# Calculated Fermi velocity and lattice parameter a for crystals of space group P3m1 that contain palladium

We ran PBEsol calculations in GPAW on 10 crystals of space group P3m1 that contain palladium, and what you see in the table are the resulting Fermi velocity and lattice parameter a.

```
crystal   mean Fermi velocity (×10⁵ m/s)  a (Å)
InAuPdSb                            8.47  4.160
InPd                                5.92  3.176
CuAgPdBi                            7.43  3.243
CoCuPdSn                            1.57  3.874
AuPdSnBi                            9.16  4.294
PdPtBiSb                            7.24  4.208
InNiPdSn                            5.71  3.746
PdPtPbSb                            7.52  4.170
CuAuPdSn                            7.12  4.063
AuPdSnSb                            8.65  4.210
```

Among these crystals, AuPdSnBi has the highest Fermi velocity, 9.16 ×10⁵ m/s, while CoCuPdSn has the lowest, 1.57 ×10⁵ m/s. So lattice parameter a and Fermi velocity tend to rise together, and a larger lattice parameter a generally means a higher Fermi velocity. Against the trend, CoCuPdSn has a larger lattice parameter a than InPd, 3.874 Å against 3.176 Å, and a Fermi velocity that is lower, 1.57 ×10⁵ m/s against 5.92 ×10⁵ m/s. Likewise for PdPtBiSb and InAuPdSb: PdPtBiSb comes with the larger lattice parameter a (4.208 Å versus 4.160 Å), and still the Fermi velocity of PdPtBiSb is lower than that of InAuPdSb, 7.24 ×10⁵ m/s as opposed to 8.47 ×10⁵ m/s. Take the 4 crystals that contain gold. Their mean Fermi velocity is 8.35 ×10⁵ m/s. For the remaining crystals it's 5.90 ×10⁵ m/s.